## Calculated change in volume per atom, maximum atomic spin moment and gap between filled and empty levels of point defects in crystals that contain oxygen

Calculations with rev-vdW-DF2 in VASP give the change in volume per atom, maximum atomic spin moment and gap between filled and empty levels of the 14 point defects in crystals that contain oxygen listed below.

| crystal | crystal structure | defect | change in volume (%) | max. spin moment of an atom (μB) | gap between filled and empty levels (eV) |
|---|---|---|---|---|---|
| MoO3 | P2_1/m | 4.17% N | 0.503 | 0.497 | 0.46 |
| NiH2O2 | P-3m1 | 5.56% N, +0.75% biaxial strain in the (0001) plane | 0.371 | 1.584 | 0.00 |
| ScHO2 | Cmc2_1 | 12.5% N | 2.899 | 0.537 | 0.53 |
| CrInCl2O2 | Pmm2 | V-doped, cell of 24 atoms | 0.274 | 2.964 | 0.00 |
| MnH2O2 | C2/m | Ni-doped, cell of 30 atoms | -2.193 | 4.464 | 0.49 |
| Mg3H4O5 | P-3m1 | Bi-doped, cell of 48 atoms | 8.230 | 0.276 | 0.00 |
| NbCl3O | P-42_1m | 12.5% N | -0.145 | 0.434 | 0.00 |
| TlSbO2 | P4mm | 12.5% Zn, −2.25% biaxial strain in the (001) plane | -1.381 | 0.155 | 0.25 |
| AlClO | Pmmn | N-doped, cell of 24 atoms | 0.747 | 0.454 | 0.69 |
| ZnPb2O3 | P4mm | 12.5% In | -0.644 | 0.236 | 0.00 |
| PbO | P4/nmm | In-doped, cell of 32 atoms | -0.947 | 0.232 | 0.44 |
| Li2O | antifluorite | Hg-doped, cell of 48 atoms | 6.449 | 0.209 | 0.33 |
| PbC2O4 | P-1 | N-doped, cell of 28 atoms | -0.037 | 0.263 | 0.57 |
| ZnCdH4O4 | P2/m | Cu-doped, cell of 40 atoms | -0.430 | 0.601 | 0.88 |

No clear connection between the gap between filled and empty levels and the maximum atomic spin moment appears among these crystals.